# Elemental crystals: density of states near the Fermi level, density and volume per atom

This table holds calculated density of states near the Fermi level, density and volume per atom for 13 elemental crystals. The method was optB86b-vdW, run in VASP.

```
crystal,structure,DOS within 0.2 eV of the Fermi level (states/eV per atom),density (g/cm³),volume per atom (Å³)
Os,hcp,0.61,22.296,14.168
Ta,Pm-3n,1.00,16.336,18.393
Ta,fcc,1.22,16.237,18.506
Hf,bcc,1.80,13.750,21.556
Hf,hcp,0.79,13.537,21.894
Pb,bcc,0.59,11.186,30.757
Ag,P6_3/mmc,0.28,10.450,17.140
Ag,hcp,0.29,10.435,17.166
Ag,bcc,0.28,10.392,17.237
Nb,fcc,1.55,8.291,18.607
Zr,hcp,1.02,6.632,22.842
Ti,bcc,2.20,4.750,16.732
Be,hcp,0.07,1.871,8.000
```

There is no clear link between volume per atom and density in this table. To find the density, divide the mean atomic mass (in u) by the volume per atom (in Å³). Then multiply by 1.6605 for g/cm³. The highest density belongs to Os, with 22.296 g/cm³. The lowest density belongs to Be, with 1.871 g/cm³.